Density and volume per atom for a set of crystals that contain carbon

For 7 crystals that contain carbon, the density and volume per atom given here were calculated with PBEsol, using GPAW 26.7.0. The mean atomic mass is taken from the formula of each crystal, not from the calculations.

| crystal | density (g/cm³) | volume per atom (Å³) | mean atomic mass (u) |
|---|---|---|---|
| Si4Ge4PbC (Cm) | 5.132 | 20.130 | 62.21 |
| Si3Ge2C (Cmc2_1) | 3.981 | 16.792 | 40.25 |
| Zr2SeC (P6_3/mmc) | 7.128 | 15.926 | 68.36 |
| HgCN2 (R-3m) | 7.187 | 13.899 | 60.15 |
| TiWC2 (P3m1) | 8.880 | 11.955 | 63.93 |
| LaLuB6C6 (R3m) | 5.570 | 9.600 | 32.20 |
| NbMnC2 (Amm2) | 7.791 | 9.158 | 42.97 |

Among these crystals, Si4Ge4PbC has the largest volume per atom, at 20.130 Å³, and NbMnC2 the smallest, at 9.158 Å³. The volume per atom and the density tend to move in opposite directions: a larger volume per atom usually comes with a lower density. For HgCN2 (volume per atom 13.899 Å³, density 7.187 g/cm³) and LaLuB6C6 (volume per atom 9.600 Å³, density 5.570 g/cm³), the tendency fails: the larger volume per atom belongs to HgCN2, yet its density is higher. The higher density of HgCN2 compared with LaLuB6C6 comes from its mean atomic mass, 60.15 u against 32.20 u. This outweighs the larger volume per atom of HgCN2, since density is simply mean atomic mass over volume per atom.